Here we list density, entropy at 298 K and heat capacity at 300 K for 11 crystals that contain rubidium. The calculations used PET-OMAD-S and were run in UPET 0.3.1.

| crystal | density (g/cm³) | entropy at 298 K (J/(K·mol of atoms)) | isobaric heat capacity at 300 K (J/(K·mol of atoms)) |
|---|---|---|---|
| RbLuS2 (R-3m) | 5.3 | 38.33 | 24.41 |
| RbI (CsCl type) | 4.3 | 59.57 | 26.44 |
| CsRb3F4 (Pm-3m) | 4.1 | 42.73 | 25.39 |
| RbO (Immm) | 3.9 | 36.03 | 23.22 |
| RbI (rock salt) | 3.6 | 60.27 | 26.48 |
| Rb4I3Br (Pm-3m) | 3.6 | 59.29 | 27.06 |
| Rb2IBr (P4/mmm) | 3.5 | 58.17 | 26.17 |
| Rb4IBr3 (Pm-3m) | 3.5 | 56.45 | 26.86 |
| Rb2Se (antifluorite) | 3.3 | 53.22 | 25.18 |
| Rb2S (antifluorite) | 3.0 | 47.80 | 25.53 |
| RbK3Br4 (Pm-3m) | 3.0 | 50.60 | 26.08 |

CsRb3F4 and Rb2S have nearly the same heat capacity at 300 K (25.39 J/(K·mol of atoms) and 25.53 J/(K·mol of atoms)). Their density differs clearly: 4.1 g/cm³ against 3.0 g/cm³. In this table, the heat capacity at 300 K says little about the density.